Below are 9 crystals of space group P6/mmm that contain aluminium with their elastic constant C11, lattice parameter a and maximum zone-centre phonon frequency without LO shift, as calculated in UPET with PET-MAD-S 1.6.

| crystal | C11 (GPa) | a (Å) | max. phonon at Γ, no LO shift (cm⁻¹) |
|---|---|---|---|
| Ti4Al3 | 218.69 | 5.1782 | 489.38 |
| Ta4Al3 | 338.49 | 5.0870 | 536.61 |
| Sc2Nb2Al3 | 198.80 | 5.3075 | 436.07 |
| Sc2Hf2Al3 | 174.30 | 5.3974 | 394.47 |
| HfAl2 | 199.52 | 4.4610 | 391.03 |
| Sc2Zr2Al3 | 151.99 | 5.4805 | 376.66 |
| Al3Mo4 | 368.58 | 4.9958 | 590.77 |
| Nb4Al3 | 278.49 | 5.1670 | 513.05 |
| CaAl2 | 133.51 | 4.6253 | 347.58 |

On the whole, the elastic constant C11 and the maximum zone-centre phonon frequency without LO shift go up together: a higher elastic constant C11 tends to come with a higher maximum zone-centre phonon frequency without LO shift. The trend breaks for HfAl2 and Sc2Nb2Al3. HfAl2 has an elastic constant C11 of 199.52 GPa and Sc2Nb2Al3 one of 198.80 GPa, yet the maximum zone-centre phonon frequency without LO shift is 391.03 cm⁻¹ for HfAl2 and 436.07 cm⁻¹ for Sc2Nb2Al3, so lower for HfAl2. The maximum zone-centre phonon frequency without LO shift ranges from 347.58 cm⁻¹ for CaAl2 up to 590.77 cm⁻¹ for Al3Mo4.